I calculated the distance to the site's neighbours and change in volume per atom for 7 nickel-doped crystals that contain tellurium with PBEsol, using the unnamed plane-wave code, and put the results in the table below.

| crystal | crystal structure | defect | mean distance to neighbours (Å) | change in volume (%) |
|---|---|---|---|---|
| PbTe | rock salt | Ni-doped, cell of 32 atoms | 2.785 | −2.0 |
| LiInTe2 | I-42d | Ni-doped, cell of 32 atoms | 2.507 | −2.0 |
| AlAgTe2 | Pm | Ni-doped, cell of 32 atoms | 2.480 | −1.8 |
| Fe2TeSO8F2 | C2 | Ni-doped, cell of 28 atoms | 1.925 | −1.4 |
| ZnTe | wurtzite | Ni-doped, cell of 36 atoms | 2.497 | −1.2 |
| PdTe2 | CdI2 type | Ni-doped, cell of 27 atoms | 2.591 | −0.7 |
| CoTe2 | Pnnm | Ni-doped, cell of 24 atoms | 2.581 | 0.6 |

I don't see any clear relation between the change in volume per atom and the distance to the site's neighbours in this table.